## Ionisation energy, mean nearest-neighbour distance and minimum direct gap of films that contain indium

All the values in the table below come from calculations, not measurements: PBEsol in VASP was used to work out the ionisation energy, mean nearest-neighbour distance and minimum direct gap of 9 films that contain indium.

```
crystal          crystal structure                     film  ionisation energy (eV)  mean nearest-neighbour distance (Å)  minimum direct gap (eV)
In2SiSnO7(010)                  Cm                    4.4 Å                   6.301                                 1.85                    1.915
LiInO2(110)               I4_1/amd                    9.2 Å                   5.487                                 2.01                    1.659
CuInS2(110)                  I-42d                    7.8 Å                   5.141                                 2.28                    0.741
AlGaInP3(010)                 Imm2                    5.9 Å                   5.327                                 2.39                    0.747
Ga3In2As4P(100)              I-4m2                    4.1 Å                   5.090                                 2.43                    1.207
GaInSbP(11-20)                 R3m                    8.4 Å                   4.829                                 2.50                    0.949
In5As2P3(11-20)                R3m                    8.4 Å                   5.097                                 2.55                    1.095
In2TeS(100)                 Pmn2_1                    4.2 Å                   5.338                                 2.66                    1.158
NaInI2(010)                      –  12 Å, Na at the surface                   4.110                                 3.17                    1.404
```

The highest ionisation energy in this table is that of In2SiSnO7(010), 6.301 eV, while the lowest is that of NaInI2(010), 4.110 eV. In most cases, a crystal whose ionisation energy is higher has a smaller mean nearest-neighbour distance. Compare In2TeS(100) with Ga3In2As4P(100). Although In2TeS(100) has the higher ionisation energy of the two (5.338 eV and 5.090 eV), its mean nearest-neighbour distance of 2.66 Å is larger than the 2.43 Å of Ga3In2As4P(100).